### Calculated mean nearest-neighbour distance and formation energy of crystals of space group P2_13

The following table contains calculated mean nearest-neighbour distance and formation energy for 15 crystals of space group P2_13. All calculations used PET-MAD-S 1.6 and were run in UPET.

| crystal | mean nearest-neighbour distance (Å) | formation energy (eV/atom) |
|---|---|---|
| PtBiTe | 2.776 | −0.3786 |
| OsSi | 2.369 | −0.3639 |
| PdSbTe | 2.730 | −0.3702 |
| ZrSb | 2.977 | −0.8184 |
| WGe | 2.506 | 0.1476 |
| LiPt | 2.415 | −0.4127 |
| PdBiTe | 2.782 | −0.3672 |
| OsPb | 2.762 | 1.1311 |
| BeAu | 2.513 | −0.1349 |
| PdBiSe | 2.688 | −0.4156 |
| RuSi | 2.377 | −0.6569 |
| GaHg | 2.914 | 0.1940 |
| GaMo | 2.517 | 0.0221 |
| BaPtSi | 2.646 | −1.0941 |
| AlPt | 2.606 | −1.1061 |

The mean nearest-neighbour distance ranges from 2.369 Å for OsSi to 2.977 Å for ZrSb. For the crystals considered here, knowing the mean nearest-neighbour distance gives little indication of the formation energy. PtBiTe and OsPb have almost the same mean nearest-neighbour distance (2.776 Å and 2.762 Å) but clearly different values of formation energy (−0.3786 eV/atom and 1.1311 eV/atom).